Outward shift of the neighbours, maximum shift of a host atom, density of states near the Fermi level and defect formation energy for a set of point defects in crystals that contain indium

This table gives calculated values of the outward shift of the neighbours, maximum shift of a host atom, density of states near the Fermi level and defect formation energy for 10 point defects in crystals that contain indium. The calculations used r2SCAN as implemented in the unnamed code.

\begin{tabular}{lrrrrrr}
\hline
crystal & crystal structure & defect & mean outward shift of neighbours (Å) & max. shift of a host atom (Å) & DOS within 0.4 eV of the Fermi level (states/eV per atom) & defect formation energy (eV) \\
\hline
In3Te4 & Fd-3m & Te-on-In antisite (6-fold site), cell of 28 atoms & 0.069 & 0.09 & 0.4 & 2.72 \\
Sc4InN3 & P6\_3/mmc & Sc-on-In antisite, cell of 48 atoms & 0.034 & 0.10 & 0.4 & 1.68 \\
In8As5N3 & I-4m2 & As vacancy (site 1 of 2), cell of 31 atoms & -0.098 & 0.50 & 0.2 & 1.50 \\
In2Co3S2 & R-3m & In-on-Co antisite, cell of 28 atoms & 0.472 & 0.53 & 0.4 & 1.47 \\
Hf2InN & P6\_3/mmc & Hf-on-In antisite, cell of 32 atoms & 0.011 & 0.05 & 0.4 & 0.68 \\
Y2InCu & P4/mmm & Cu-on-In antisite, cell of 32 atoms & -0.112 & 0.11 & 0.7 & 0.64 \\
Ac3In & P6\_3/mmc & Ac vacancy, cell of 23 atoms & -0.116 & 0.44 & 1.1 & 0.60 \\
In4CuAg & I422 & In vacancy, cell of 23 atoms & -0.055 & 0.36 & 0.4 & 0.58 \\
Li2In2Ag & R3m & Li-on-In antisite (next to 4 Ag, 3 In and 7 Li), cell of 35 atoms & -0.077 & 0.37 & 0.2 & -0.21 \\
InMo6As & Pm-3 & As-on-In antisite, cell of 32 atoms & -0.057 & 0.06 & 0.5 & -0.51 \\
\hline
\end{tabular}

The maximum shift of a host atom ranges from 0.05 Å for the Hf-on-In antisite in Hf2InN to 0.53 Å for the In-on-Co antisite in In2Co3S2. No consistent pattern links the density of states near the Fermi level to the maximum shift of a host atom in these data.